Here we list substitution energy and change in volume per atom for 9 point defects in crystals that contain tellurium. The calculations used PBEsol and were run in GPAW 26.7.0.

| crystal | crystal structure | defect | substitution energy (eV) | change in volume (%) |
|---|---|---|---|---|
| SnTe2 | Pa-3 | Br-doped, cell of 24 atoms | -1.2 | -1.5 |
| Cd3Hg3Te4S2 | Pm | Cl-doped, cell of 24 atoms | -0.4 | 0.1 |
| Ge3TeSeS | P3m1 | Al-doped, cell of 24 atoms | -0.4 | -1.4 |
| Ge2TeS | Cm | In-doped, cell of 32 atoms | -0.1 | 0.2 |
| GaIn2Te2Se | P3m1 | Ge-doped, cell of 24 atoms | 0.4 | 0.2 |
| Cd4Te3Se | R3m | Hg-doped, cell of 32 atoms | 0.6 | 0.2 |
| MgCdTe2 | R3m | Zn-doped, −2% biaxial strain in the (0001) plane, cell of 28 atoms | 0.9 | -0.8 |
| Zn2CdTeS2 | P3m1 | P-doped, cell of 36 atoms | 1.5 | -0.8 |
| KAlTe2 | I4/mcm | Si-doped, −2% biaxial strain in the (001) plane, cell of 32 atoms | 1.8 | 0.0 |

In this table, the substitution energy says little about the change in volume per atom. The highest substitution energy belongs to Si-doped KAlTe2 (1.8 eV). The lowest substitution energy belongs to Br-doped SnTe2 (-1.2 eV).